Calculated volume per atom and elastic constant C12 for crystals of the CsCl type that contain palladium

For 7 crystals of the CsCl type that contain palladium, the volume per atom and elastic constant C12 were calculated with LDA in VASP 6.6.1, and the results are collected below.

```
crystal  volume per atom (Å³)  C12 (GPa)
BePd                   10.714      170.1
CuPd                   12.636      191.3
FePd                   13.025      241.8
AlPd                   13.793      164.1
GaPd                   14.020      165.9
CdPd                   16.152      158.2
CaPd                   19.980       64.5
```

At 241.8 GPa, the elastic constant C12 of FePd is the highest in the table. At the other end stands CaPd, whose elastic constant C12 of 64.5 GPa is the lowest. Crystals with a higher elastic constant C12 tend to have a smaller volume per atom. One exception is FePd, which has a higher elastic constant C12 than BePd (241.8 GPa against 170.1 GPa) but a larger volume per atom (13.025 Å³ against 10.714 Å³).